**Data for films with (110) faces: surface energy and band gap**

In the table below, 6 films with (110) faces are listed together with their surface energy and band gap, which were calculated with PBE+D3 using SIESTA.

```
crystal,crystal structure,film,surface energy (J/m²),band gap (eV)
H4BrN(110),P-43m,8.4 Å,0.31,3.96
InSb(110),zinc blende,9.4 Å,0.52,0.80
ZnSe(110),zinc blende,11.9 Å,0.59,1.86
CdS(110),zinc blende,6.2 Å,0.65,1.92
CdO(110),zinc blende,5.4 Å,1.06,0.91
AlN(110),zinc blende,6.2 Å,2.73,2.53
```

In this set of crystals, the surface energy shows no clear dependence on the band gap. AlN(110) is found to have the highest surface energy in the table (2.73 J/m²), while H4BrN(110) has the lowest (0.31 J/m²).